Calculated maximum zone-centre phonon frequency without LO shift, minimum optical phonon frequency, mean nearest-neighbour distance and elastic constant C13 for crystals of space group P4/mmm that contain oxygen

This section reports calculated values of the maximum zone-centre phonon frequency without LO shift, minimum optical phonon frequency, mean nearest-neighbour distance and elastic constant C13 for 16 crystals of space group P4/mmm that contain oxygen. All calculations were carried out in UPET at the PET-OMat-S level.

| crystal | max. phonon at Γ, no LO shift (cm⁻¹) | min. optical phonon at Γ (cm⁻¹) | mean nearest-neighbour distance (Å) | C13 (GPa) |
|---|---|---|---|---|
| CdCoO2 | 452.8 | -103.22 | 2.2904 | 111.52 |
| Ba2TaRuO6 | 689.1 | 92.41 | 2.1708 | 78.37 |
| Ba2VPO6 | 890.9 | -589.97 | 2.0412 | 79.00 |
| Ba2VRuO6 | 583.0 | 101.28 | 2.1513 | 98.12 |
| Ba2FeNiO6 | 455.9 | 95.54 | 2.1445 | 69.20 |
| Ce2AlFeO6 | 690.7 | 53.29 | 2.0559 | 50.20 |
| Sr2MnPtO6 | 637.2 | -258.66 | 2.1336 | 94.51 |
| La2NiGeO6 | 689.0 | 37.38 | 2.0537 | 102.41 |
| WTeO2 | 683.2 | -71.32 | 2.1515 | 19.34 |
| WTeO6 | 895.0 | 53.19 | 1.9196 | -2.34 |
| SrNiCO2 | 581.1 | -110.24 | 2.1001 | 56.95 |
| MoSeO2 | 541.5 | -222.02 | 2.0580 | 21.74 |
| Sr2ZrNbO6 | 750.1 | -125.13 | 2.2260 | 79.93 |
| Ba3CaP2O | 317.4 | -121.61 | 2.7365 | 19.15 |
| PrAlSO2 | 508.9 | -204.44 | 2.1915 | 53.10 |
| Ba3NiP2O | 463.9 | -113.09 | 2.5260 | 16.92 |

- The crystals CdCoO2 and WTeO6 mark the two ends of the range in elastic constant C13, with 111.52 GPa and -2.34 GPa, respectively.
- Comparing the columns for minimum optical phonon frequency and elastic constant C13 reveals no consistent trend.
- With a minimum optical phonon frequency of 53.29 cm⁻¹, Ce2AlFeO6 is nearly matched by WTeO6 (53.19 cm⁻¹) in this respect, yet the elastic constant C13 differs markedly, being 50.20 GPa for Ce2AlFeO6 and -2.34 GPa for WTeO6.

By convention, imaginary phonon frequencies appear in the table with a negative sign. A structure exhibiting one or more of them is not stable in its present form.